For 11 crystals that contain phosphorus, the density, volume per atom and minimum direct gap were calculated with r2SCAN+rVV10 in the unnamed plane-wave code and are given in the table. The mean atomic mass is fixed by the formula of each crystal.

```
crystal,structure,mean atomic mass (u),density (g/cm³),volume per atom (Å³),minimum direct gap (eV)
B2PN,Amm2,16.65,2.20,12.6,1.4
AlB2PN2,Amm2,17.93,2.31,12.9,1.2
Al2PBrCl2,P2/m,39.29,2.48,26.3,2.3
GaB2PN2,Amm2,25.06,3.19,13.1,1.3
GaAlP2,P-4m2,39.66,3.25,20.3,1.9
AlGaIn3P5,Cm,59.60,4.26,23.2,1.6
BeCdSn2P4,I-4,60.34,4.49,22.3,1.2
ZnSnAsP,Cc,72.50,5.10,23.6,0.8
Ga3SbAsP,Imm2,72.80,5.14,23.5,0.7
In6SbAs2P3,P31m,87.79,5.25,27.7,0.3
Ta2PdP3F3,Cm,68.69,7.11,16.0,0.4
```

Of all entries, Al2PBrCl2 has the largest minimum direct gap (2.3 eV) and In6SbAs2P3 the smallest minimum direct gap (0.3 eV). The minimum direct gap tends to fall as the density rises across the table. AlGaIn3P5 has a higher density than AlB2PN2, 4.26 g/cm³ against 2.31 g/cm³. Its minimum direct gap is nevertheless larger, 1.6 eV against 1.2 eV. The 4 crystals that contain aluminium have a mean minimum direct gap of 1.8 eV. The others have a mean minimum direct gap of 0.9 eV.